Summary of elastic constant C11 and elastic constant C12 in crystals of space group P-3m1

Using UPET with PET-OMat-S, we computed the elastic constant C11 and elastic constant C12 of 12 crystals of space group P-3m1. The table summarizes the results.

| crystal | C11 (GPa) | C12 (GPa) |
|---|---|---|
| GaAuSe2 | 64 | 81.83 |
| Cu2AuSn3 | 101 | 63.36 |
| CrCuTe2 | 103 | 52.94 |
| TiMnP2 | 184 | 60.49 |
| CoIr2Si6 | 227 | 118.20 |
| Co6Ag | 289 | 138.08 |
| ScAl2FeO6 | 318 | 144.24 |
| MnFe2Ni9 | 332 | 115.54 |
| Co6Ir | 344 | 124.36 |
| Zr2VN3 | 380 | 144.80 |
| ZrTa2N3 | 400 | 221.17 |
| TaMoN2 | 523 | 214.45 |

The highest elastic constant C11 in the table belongs to TaMoN2 (523 GPa), the lowest to GaAuSe2 (64 GPa). Looking across the table, elastic constant C12 and elastic constant C11 mostly move together, a higher elastic constant C12 usually meaning a higher elastic constant C11. GaAuSe2 runs against this trend: its elastic constant C12 is higher than that of CrCuTe2 (81.83 GPa against 52.94 GPa), yet its elastic constant C11, at 64 GPa, is lower than the 103 GPa of CrCuTe2. Here too the tendency fails, for Co6Ag and MnFe2Ni9. Co6Ag has the higher elastic constant C12 (138.08 GPa against 115.54 GPa), and still its elastic constant C11 is lower (289 GPa against 332 GPa for MnFe2Ni9). The 3 crystals that contain nitrogen have a mean elastic constant C11 of 434 GPa, the others 218 GPa.